We consider here 12 crystals that contain zinc, whose mean nearest-neighbour distance, longitudinal speed of sound and shear modulus were computed with PET-OMAD-S in UPET and are listed in the table that follows. The mean atomic mass is not a result of the calculations but follows directly from the chemical formula.

| crystal | structure | mean nearest-neighbour distance (Å) | mean atomic mass (u) | longitudinal speed of sound (km/s) | shear modulus (GPa) |
|---|---|---|---|---|---|
| ZnCd2Te3 | Pm | 2.7070 | 112.2 | 3.326 | 16.4 |
| ZnCd4Se5 | Cm | 2.5574 | 91.0 | 3.673 | 16.9 |
| MgZnSe2 | P3m1 | 2.4738 | 61.9 | 4.256 | 17.7 |
| ZnCd2HgSe2S2 | Aem2 | 2.4678 | 89.1 | 3.718 | 17.9 |
| ZnCd2S3 | P3m1 | 2.4197 | 64.4 | 4.420 | 20.9 |
| ZnCd2S3 | Imm2 | 2.3901 | 64.4 | 4.459 | 21.7 |
| BaZnPdAs2 | C2/m | 2.6947 | 91.8 | 3.547 | 23.1 |
| Zn3CdSe4 | P3m1 | 2.4618 | 78.1 | 4.030 | 23.2 |
| Zn4Te3S | P-43m | 2.4693 | 84.5 | 3.972 | 24.7 |
| Zn4CdS5 | I-4m2 | 2.3434 | 53.4 | 5.035 | 29.2 |
| LuZnAlC2 | P-4m2 | 2.1758 | 58.3 | 5.731 | 71.8 |
| ZnAlRh2 | P4/mmm | 2.5708 | 74.5 | 5.818 | 96.7 |

The shear modulus is highest for ZnAlRh2, with 96.7 GPa, and lowest for ZnCd2Te3, with 16.4 GPa. In most cases, the crystal with the higher shear modulus of a given pair is also the one with the higher longitudinal speed of sound.

The tendency does not hold for BaZnPdAs2 and MgZnSe2. Although the shear modulus of BaZnPdAs2 is higher (23.1 GPa as against 17.7 GPa), its longitudinal speed of sound of 3.547 km/s is lower than the 4.256 km/s of MgZnSe2. The tendency is also broken by Zn4Te3S and ZnCd2S3 (P3m1). Of the two, Zn4Te3S has the higher shear modulus, 24.7 GPa as against 20.9 GPa, while its longitudinal speed of sound (3.972 km/s) is nonetheless lower than that of ZnCd2S3 (P3m1) (4.420 km/s). For the other crystals the mean shear modulus is 46.8 GPa, while for the 7 that contain cadmium it is 20.9 GPa.